Defect formation energy, outward shift of the neighbours and maximum shift of a host atom in a set of cadmium vacancies

The 13 cadmium vacancies in the table below are compared by their defect formation energy, outward shift of the neighbours and maximum shift of a host atom, which were computed with VASP 6.6.1 at the PBEsol level.

```
crystal     crystal structure                                                               defect  defect formation energy (eV)  mean outward shift of neighbours (Å)  max. shift of a host atom (Å)
CdSnAsP                   R3m                                         Cd vacancy, cell of 27 atoms                         1.167                                -0.498                           0.62
Cd2NF                    R-3m                                         Cd vacancy, cell of 27 atoms                         1.294                                 0.280                           0.36
CdPbTe2                    Cm                           Cd vacancy (site 3 of 3), cell of 23 atoms                         1.485                                 0.016                           0.19
Cd2PbTe2Se                 Cm                           Cd vacancy (site 4 of 4), cell of 35 atoms                         1.898                                -0.189                           0.35
Be3Cd3SeS5               P3m1                           Cd vacancy (site 2 of 3), cell of 35 atoms                         3.033                                -0.222                           0.30
CdO                      Imm2  Cd vacancy, −1% biaxial strain in the (110) plane, cell of 31 atoms                         3.052                                 0.212                           0.22
Cd2SeS                   P3m1                  Cd vacancy (next to 1 S and 3 Se), cell of 31 atoms                         3.287                                -0.196                           0.20
Cd6Se5S                  P3m1                           Cd vacancy (site 2 of 6), cell of 35 atoms                         3.292                                -0.239                           0.32
ZnCdSeS                  P3m1                                         Cd vacancy, cell of 35 atoms                         3.547                                -0.202                           0.21
CdZnS2                    R3m                                         Cd vacancy, cell of 27 atoms                         3.617                                -0.229                           0.30
Zn3Cd3SeS5               P3m1                           Cd vacancy (site 2 of 3), cell of 35 atoms                         3.640                                -0.226                           0.23
ZnCd3S4                  P3m1                           Cd vacancy (site 1 of 3), cell of 31 atoms                         3.853                                -0.128                           0.15
Mg3CdO4                    Pm                                         Cd vacancy, cell of 31 atoms                         5.088                                 0.145                           0.48
```

Knowing the outward shift of the neighbours of a crystal in this table does not give a clear indication of its maximum shift of a host atom.

All defects considered here are neutral, and their energies refer to atoms exchanged with the pure elements.